### Computed elastic constant C13 and longitudinal speed of sound for crystals that contain palladium

Listed below are 6 crystals that contain palladium with their elastic constant C13 and longitudinal speed of sound, all calculated with SevenNet-0 using SevenNet.

```
crystal,structure,C13 (GPa),longitudinal speed of sound (km/s)
AlPd,R-3m,134.90,5.341
PdTe,NiAs type,92.50,3.475
FePd,NiAs type,95.14,4.470
Co3Ni3Pd,R3m,137.87,5.673
CdPd,P4/mmm,112.69,3.675
NaPd4Sb2,R-3m,34.77,3.130
```

The elastic constant C13 and the longitudinal speed of sound tend to rise together across the table. The tendency does not hold for CdPd and FePd. Although CdPd has a higher elastic constant C13, 112.69 GPa against 95.14 GPa, its longitudinal speed of sound of 3.675 km/s is lower than the 4.470 km/s of FePd.